**Table of net spin moment per atom and band gap on the k-point mesh for crystals of space group Imma**

Here we collect calculated net spin moment per atom and band gap on the k-point mesh for 8 crystals of space group Imma. The calculations used PBE+U and were run in VASP 6.6.1. Gaps under 0.1 eV are given as zero. The mean atomic mass is included for reference. It is fixed by the formula, not computed.

```
crystal    net moment per atom (μB)  gap on the k-point mesh (eV)  mean atomic mass (u)
Ba2ScFeO5                      0.00                          2.66                  50.6
MnCrGaO4                       1.14                          0.00                  34.4
MnCrCuO4                       0.86                          0.14                  33.5
KMnF3                          0.00                          4.05                  30.2
CsMn2F5                        0.00                          2.15                  42.2
CsVAgF6                        0.11                          0.00                  45.1
LiHfCoO4                       0.00                          1.97                  44.1
VCrCoO4                        0.29                          1.52                  32.3
```

The mean net spin moment per atom is 0.76 μB for the 3 crystals that contain chromium and 0.02 μB for all others. Crystals with a larger band gap on the k-point mesh mostly have a smaller net spin moment per atom, though this is a tendency and not a strict rule. Compare MnCrCuO4 with CsVAgF6. Although MnCrCuO4 has the larger band gap on the k-point mesh (0.14 eV versus 0.00 eV), its net spin moment per atom of 0.86 μB is larger than the 0.11 μB of CsVAgF6.